# Crystals that contain molybdenum compared by densities of states near the Fermi level

For 14 crystals that contain molybdenum the table gives densities of states near the Fermi level. The numbers were calculated with PBE, run in Elk. The crystal structures were relaxed beforehand with PBEsol, a different method from the one used here. Mean atomic mass is read off the composition, so it is not a result of the runs.

| crystal | structure | DOS within 0.2 eV of the Fermi level (states/eV per atom) | mean atomic mass (u) |
|---|---|---|---|
| MoAs | NiAs type | 0.51 | 85 |
| Cr2Mo5 | Fmmm | 0.73 | 83 |
| Mo3Ge | Pm-3n | 0.52 | 90 |
| MnMoH | P3m1 | 0.74 | 51 |
| CuPtMo6 | Pm-3 | 0.84 | 104 |
| CrMoC2 | P-3m1 | 0.44 | 43 |
| NbMoCN | P3m1 | 0.30 | 54 |
| Ti2MoN3 | P-3m1 | 0.51 | 39 |
| MoSi2 | I4/mmm | 0.09 | 51 |
| MoB2 | P6/mmm | 0.49 | 39 |
| TiMoH | Cm | 0.73 | 48 |
| WMoC | P3m1 | 0.48 | 97 |
| MoSiGe | I4mm | 0.12 | 66 |
| NbMoN2 | Pmm2 | 0.39 | 54 |

Sorting by density of states near the Fermi level does not put the mean atomic mass in any recognisable order.